### Band gap, density, lattice parameter b and lattice parameter c in crystals of space group Cmm2 that contain germanium

The table lists the band gap, density, lattice parameter b and lattice parameter c of 10 crystals of space group Cmm2 that contain germanium. All values were calculated with PBEsol in VASP.

| crystal | band gap (eV) | density (g/cm³) | b (Å) | c (Å) |
|---|---|---|---|---|
| ZrCo5RuGe6 | 0.00 | 8.94 | 8.9124 | 7.724 |
| Nb2GeSnO8 | 0.00 | 5.82 | 6.7687 | 6.395 |
| WSiGe2O8 | 0.00 | 6.93 | 6.2736 | 5.987 |
| Ti2GeSnO8 | 1.57 | 5.42 | 6.5009 | 6.036 |
| ZrTi2GeO8 | 1.58 | 5.00 | 6.5712 | 6.035 |
| HfSiGeSnO8 | 2.08 | 6.97 | 6.5192 | 5.995 |
| HfSiGe2O8 | 2.28 | 6.80 | 6.3902 | 5.864 |
| Hf2GeSnO8 | 2.48 | 8.08 | 6.6605 | 6.274 |
| Zr2GeSnO8 | 2.49 | 5.90 | 6.6912 | 6.328 |
| Hf2SiGeO8 | 2.74 | 7.77 | 6.4614 | 6.038 |

The lattice parameter b ranges from 6.2736 Å for WSiGe2O8 to 8.9124 Å for ZrCo5RuGe6. Crystals with a larger lattice parameter b mostly have a larger lattice parameter c as well. An exception is ZrTi2GeO8. Its lattice parameter b of 6.5712 Å is larger than the 6.4614 Å of Hf2SiGeO8. Its lattice parameter c of 6.035 Å is smaller than the 6.038 Å of Hf2SiGeO8. The mean lattice parameter b is 7.3916 Å for the 3 crystals that contain zirconium. It is 6.5106 Å for the remaining ones. Along Ti2GeSnO8 6.5009 Å, Zr2GeSnO8 6.6912 Å, Hf2GeSnO8 6.6605 Å, only one element is replaced, each time by the next one down its group. The lattice parameter b changes direction along the way.

Band gaps from PBEsol are typically below the measured values.